Calculated densities of states near the Fermi level of crystals that contain silicon

This table holds calculated densities of states near the Fermi level for 12 crystals that contain silicon. I ran the calculations in VASP at the r2SCAN level. Before the calculations, the crystal structures had been relaxed with PBEsol. Unlike the other columns, the mean atomic mass comes from the formula, not from the calculations.

```
crystal    structure  mean atomic mass (u)  DOS within 0.2 eV of the Fermi level (states/eV per atom)
Co4SiGe        P-6m2                 56.07                                                       0.81
TiWSi          P-62m                 86.60                                                       0.81
Ti2Co3Si4      P-3m1                 42.76                                                       0.63
Ni4SiGe        P-6m2                 55.91                                                       0.54
ZrCoSi4         Amm2                 43.75                                                       0.52
HfTiSi2         Cmmm                 70.63                                                       0.46
ZrTa3Si4        Pmm2                 93.30                                                       0.39
CoNiSi2       Pmc2_1                 43.45                                                       0.31
VWSi4           Cmmm                 57.85                                                       0.31
TaWSi2Ge2       Amm2                 94.37                                                       0.23
TiTa2SiC2       I4mm                 76.98                                                       0.23
SiC            I-4m2                 20.05                                                       0.20
```

In mean atomic mass, Co4SiGe and Ni4SiGe are almost equal, at 56.07 u and 55.91 u. In density of states near the Fermi level they are not, at 0.81 states/eV per atom and 0.54 states/eV per atom. I see no clear relation between the mean atomic mass and the density of states near the Fermi level in this table. Averaged over the 3 crystals that contain tantalum, the density of states near the Fermi level is 0.28 states/eV per atom. For the rest it is 0.51 states/eV per atom.